### A table of surface energy and net spin moment per atom for films that contain nickel

For 11 films that contain nickel, the surface energy and net spin moment per atom were computed with PBEsol in VASP, and the results appear in the table.

| crystal | crystal structure | film | surface energy (J/m²) | net moment per atom (μB) |
|---|---|---|---|---|
| MnFe2Ni9(0001) | P-3m1 | 6.1 Å | 2.417 | 1.19 |
| FeNi3(100) | I4/mmm | 3.5 Å | 2.657 | 1.27 |
| BaNiF4(010) | Cmc2_1 | 7.2 Å | 0.295 | 0.33 |
| FeNi4Pd2(100) | C2/m | 8.5 Å | 2.181 | 0.92 |
| Fe2Ni(010) | Immm | 6.8 Å | 2.675 | 2.03 |
| FeNi(110) | P4/mmm | 3.5 Å | 2.683 | 1.78 |
| Fe2Co2NiPt(010) | Amm2 | 5.5 Å | 2.692 | 1.78 |
| Co3Ni2Ir(10-10) | P-3m1 | 6.6 Å | 2.654 | 1.10 |
| FeCoNi(11-20) | P3m1 | 4.9 Å | 2.681 | 1.71 |
| Ni5Pd(001) | P2/m | 18.3 Å | 2.387 | 0.62 |
| Ni2Pd(11-20) | P-3m1 | 3.9 Å | 2.202 | 0.64 |

Crystals with a higher surface energy mostly had a larger net spin moment per atom as well. A counterexample came from Ni5Pd(001) and FeNi4Pd2(100): with 2.387 J/m² the surface energy of Ni5Pd(001) was higher than the 2.181 J/m² of FeNi4Pd2(100), but its net spin moment per atom of 0.62 μB was smaller than 0.92 μB.